All values in the table are calculated results: the volume per atom and shear modulus of 12 crystals of four elements, obtained with PET-OMat-S in UPET.

\begin{tabular}{lrrr}
\hline
crystal & structure & volume per atom (Å³) & shear modulus (GPa) \\
\hline
CdHgTeSe & I-4m2 & 33.45 & 13.74 \\
In6SbAs2P3 & Cm & 24.60 & 18.92 \\
BaCoCuAs2 & I-4m2 & 20.79 & 27.79 \\
AlGaBiAs & I2\_12\_12\_1 & 28.19 & 28.61 \\
MgZnCd2O4 & Amm2 & 14.51 & 31.37 \\
ZrInCdNi2 & Cmmm & 17.37 & 33.13 \\
Sc2Au2GeSn & P-4m2 & 21.90 & 37.55 \\
TiNi2IrSi8 & Cmmm & 14.59 & 60.62 \\
NbCo2ReP2 & Pmn2\_1 & 12.39 & 110.82 \\
La4Al3FeO12 & Im-3m & 11.15 & 117.03 \\
Ta3W2MoN6 & P3 & 11.22 & 135.25 \\
CrWPN & P3m1 & 11.36 & 139.79 \\
\hline
\end{tabular}

In general, the shear modulus goes down as the volume per atom goes up, although not in every case. Sc2Au2GeSn and MgZnCd2O4 depart from this pattern. The volume per atom is larger for Sc2Au2GeSn (21.90 Å³) than for MgZnCd2O4 (14.51 Å³), yet the shear modulus of Sc2Au2GeSn, at 37.55 GPa, is higher than the 31.37 GPa found for MgZnCd2O4. CrWPN compared with La4Al3FeO12 does not follow the tendency either. With 11.36 Å³ against 11.15 Å³, CrWPN has the larger volume per atom, yet CrWPN has a shear modulus of 139.79 GPa, which is higher than the 117.03 GPa we got for La4Al3FeO12. On average, the shear modulus is 25.11 GPa for the 3 crystals that contain arsenic and 75.48 GPa for the rest.